## Summary of band gap, mean nearest-neighbour distance and formation energy for crystals of space group P-3m1 that contain oxygen

For 11 crystals of space group P-3m1 that contain oxygen, the band gap, mean nearest-neighbour distance and formation energy were calculated with rVV10, using the unnamed plane-wave code. The results are given in the table below. Unlike the other columns, the mean atomic mass comes from the formula alone, not from the calculations.

```json
[
  {"crystal": "Y2O3", "mean atomic mass (u)": 45.16, "band gap (eV)": 4.09, "mean nearest-neighbour distance (Å)": 2.29, "formation energy (eV/atom)": -3.744},
  {"crystal": "MgMn2O8", "mean atomic mass (u)": 23.83, "band gap (eV)": 1.49, "mean nearest-neighbour distance (Å)": 1.65, "formation energy (eV/atom)": -1.655},
  {"crystal": "GeSnO4", "mean atomic mass (u)": 42.56, "band gap (eV)": 1.38, "mean nearest-neighbour distance (Å)": 2.05, "formation energy (eV/atom)": -1.483},
  {"crystal": "Sc2Ge2O5", "mean atomic mass (u)": 35.02, "band gap (eV)": 1.06, "mean nearest-neighbour distance (Å)": 2.22, "formation energy (eV/atom)": -2.336},
  {"crystal": "Lu2Ge2O5", "mean atomic mass (u)": 63.91, "band gap (eV)": 0.81, "mean nearest-neighbour distance (Å)": 2.29, "formation energy (eV/atom)": -2.297},
  {"crystal": "Y2Ge2O5", "mean atomic mass (u)": 44.79, "band gap (eV)": 0.76, "mean nearest-neighbour distance (Å)": 2.32, "formation energy (eV/atom)": -2.331},
  {"crystal": "Ga2Ge2O5", "mean atomic mass (u)": 40.52, "band gap (eV)": 0.68, "mean nearest-neighbour distance (Å)": 2.16, "formation energy (eV/atom)": -1.319},
  {"crystal": "In2Ge2O5", "mean atomic mass (u)": 50.54, "band gap (eV)": 0.33, "mean nearest-neighbour distance (Å)": 2.27, "formation energy (eV/atom)": -1.219},
  {"crystal": "Sn2Sb2O5", "mean atomic mass (u)": 62.33, "band gap (eV)": 0.00, "mean nearest-neighbour distance (Å)": 2.40, "formation energy (eV/atom)": -1.025},
  {"crystal": "Ge2Sb2O5", "mean atomic mass (u)": 52.09, "band gap (eV)": 0.00, "mean nearest-neighbour distance (Å)": 2.32, "formation energy (eV/atom)": -0.933},
  {"crystal": "Ga2Fe2O5", "mean atomic mass (u)": 36.79, "band gap (eV)": 0.00, "mean nearest-neighbour distance (Å)": 1.97, "formation energy (eV/atom)": -1.499}
]
```

In most cases, a larger band gap goes together with a lower formation energy. Comparing GeSnO4 with Y2Ge2O5 shows an exception. The band gap of GeSnO4 is larger (1.38 eV against 0.76 eV), while its formation energy is higher (-1.483 eV/atom against -2.331 eV/atom).